### Computed net spin moment per atom and density across crystals that contain chromium

Using Quantum ESPRESSO 7.5 with PBEsol, we obtained the net spin moment per atom and density of 12 crystals that contain chromium, listed below.

| crystal | structure | net moment per atom (μB) | density (g/cm³) |
|---|---|---|---|
| Sr2CrAuO4 | P4/mmm | 0.49 | 7.161 |
| Rb2KCrF6 | Fm-3m | 0.30 | 3.687 |
| CrSb2 | Pnnm | 0.67 | 7.643 |
| NaCrSe2 | R-3m | 0.75 | 4.784 |
| MgCrPBr | Pmm2 | 1.00 | 3.192 |
| CaCrCl5 | C2/c | 0.43 | 2.663 |
| Cr2FeO4 | spinel | 0.28 | 5.250 |
| Cr3TlB4 | Pmmm | 0.10 | 8.651 |
| MnCr2Sb3 | P-3m1 | 1.34 | 7.562 |
| LiCr4SbO8 | I-4m2 | 0.00 | 5.089 |
| Hf2CrCN2 | I4mm | 0.44 | 11.352 |
| CrSb2 | Pnn2 | 0.00 | 7.449 |

We find no clear connection between the net spin moment per atom and the density in this set.